Calculations with SevenNet-l3i5 in SevenNet gave volume per atom and lattice parameter b for 6 crystals of space group P2_1/c that contain phosphorus, as tabulated below. Mean atomic mass is taken from the formula and is not an output of the calculations.

```
crystal  volume per atom (Å³)   b (Å)  mean atomic mass (u)
IrP2                    15.47  5.8389                    85
AgP2                    19.29  5.0822                    57
CoAgP4                  15.66  5.6861                    48
CdP4                    21.02  5.2143                    47
ZnP4                    18.64  5.0859                    38
Ni3P2O8                 11.02  4.7503                    28
```

Lattice parameter b and mean atomic mass tend to rise together: where lattice parameter b is larger, mean atomic mass is usually higher. An exception: CdP4 has a lattice parameter b of 5.2143 Å against 5.0822 Å for AgP2, so the larger value, but a mean atomic mass of 47 u against 57 u, which is lower. Values of lattice parameter b range from 4.7503 Å for Ni3P2O8 to 5.8389 Å for IrP2.